We calculated the volume per atom and density of 11 crystals of three elements with PBEsol, using VASP. The results are shown in the table below. We should keep in mind that the mean atomic mass is not a calculated result. It is simply read off from the formula.

```
crystal	structure	volume per atom (Å³)	density (g/cm³)	mean atomic mass (u)
Pr2CuS4	I4/mmm	20.14	5.58	67.7
Na2GaIn	F-43m	22.17	4.32	57.6
TiSnO4	C2	23.59	2.70	38.4
Hf4P4C	I4/mmm	23.03	6.81	94.4
ZnCd3O4	P-43m	15.05	6.43	58.3
AlB4Sb5	R3m	19.81	5.69	67.9
Ga2BAs3	P3m1	19.59	5.30	62.5
TiNiTe4	P2/m	24.14	7.07	102.8
IrSbSe	P2_13	19.73	11.03	131.0
SiGe2Pb	P3m1	25.88	6.10	95.1
CaTi2S4	Imma	20.64	3.03	37.7
```

Among these crystals, the density is highest for IrSbSe, where it reaches 11.03 g/cm³. It is lowest for TiSnO4, at 2.70 g/cm³. In this table, a higher density mostly comes with a higher mean atomic mass. We should read this as a tendency, since not every pair of crystals follows it. ZnCd3O4 does not follow this pattern. Its density of 6.43 g/cm³ is higher than the 5.58 g/cm³ of Pr2CuS4, yet its mean atomic mass, 58.3 u, is lower than that of Pr2CuS4 (67.7 u). Density is the mean atomic mass divided by the volume per atom. For Pr2CuS4 the volume per atom is 20.14 Å³, while for ZnCd3O4 it is 15.05 Å³. This difference in volume explains why Pr2CuS4 is less dense than ZnCd3O4, even with its heavier atoms. If we pick out the 3 crystals that contain titanium, their mean density comes to 4.27 g/cm³. The others have a mean density of 6.41 g/cm³.